**Ionisation energy and band gap of films with (100) faces**

Ran 13 films with (100) faces in VASP 6.6.1 with rSCAN. The table lists the resulting ionisation energy and band gap. Geometry came from an earlier relaxation with PBE, not with the method used here.

```
crystal,crystal structure,film,ionisation energy (eV),band gap (eV)
SiGeO4(100),Cmmm,6.1 Å,8.68,3.7
SnSiO4(100),P2_1,9.3 Å,8.58,3.0
HfTiO4(100),I-4m2,7.8 Å,7.25,3.3
ZrTiO4(100),–,"8 Å, O at the surface",7.19,3.3
ZrO2(100),I4_1/amd,10.1 Å,6.85,4.2
Al3Ga2As5(100),I-4m2,4.1 Å,5.79,2.1
MgHg2Te2Se(100),I-4m2,9.2 Å,5.62,1.1
Al2InAs2P(100),Imm2,6.1 Å,5.59,0.7
Al3SbAs2(100),I-4m2,4.2 Å,5.40,1.7
Si2SnC3(100),Imm2,9.7 Å,5.34,0.5
Ga3In2As5(100),Imm2,8.4 Å,5.24,1.2
RuTeSe(100),Pmn2_1,9.9 Å,5.11,0.2
Na5SrCaP3(100),I-4m2,9.9 Å,2.47,0.2
```

Of these crystals, 5 contain oxygen. Their band gaps average 3.5 eV, against 1.0 eV for the others. Crystals with a higher ionisation energy mostly have a larger band gap too. Not without exceptions. SnSiO4(100) is an exception with respect to ZrO2(100). Its ionisation energy is higher (8.58 eV against 6.85 eV), but its band gap is smaller (3.0 eV against 4.2 eV). Same for MgHg2Te2Se(100) and Al3SbAs2(100). MgHg2Te2Se(100) has the higher ionisation energy, 5.62 eV against 5.40 eV. Its band gap of 1.1 eV is still smaller than the 1.7 eV of Al3SbAs2(100).